Calculated energy above the bulk, band gap and mean nearest-neighbour distance of single layers

For 9 single layers, the energy above the bulk, band gap and mean nearest-neighbour distance were calculated with the unnamed code at the r2SCAN+D3(BJ) level. The results are given in the table.

```
crystal,energy above the bulk (J/m²),band gap (eV),mean nearest-neighbour distance (Å)
CdSn5O6,0.55,1.8,2.1568
TiS5,0.33,0.0,2.2515
ReW2MoS8,0.45,0.0,2.3906
W2Mo3Se7S3,0.44,1.7,2.4665
SiTe2,0.26,1.7,2.5143
ZrSnS4,0.30,0.7,2.5566
YZrCl2,0.27,0.0,2.6947
Zr3TiTe8,0.33,0.0,2.8454
MgI2,0.19,4.3,2.9251
```

Crystals with a larger mean nearest-neighbour distance tend to have a lower energy above the bulk. Zr3TiTe8 goes against this: its mean nearest-neighbour distance is larger than that of SiTe2 (2.8454 Å against 2.5143 Å), yet its energy above the bulk is higher (0.33 J/m² against 0.26 J/m²). The energy above the bulk ranges from 0.19 J/m² for MgI2 to 0.55 J/m² for CdSn5O6.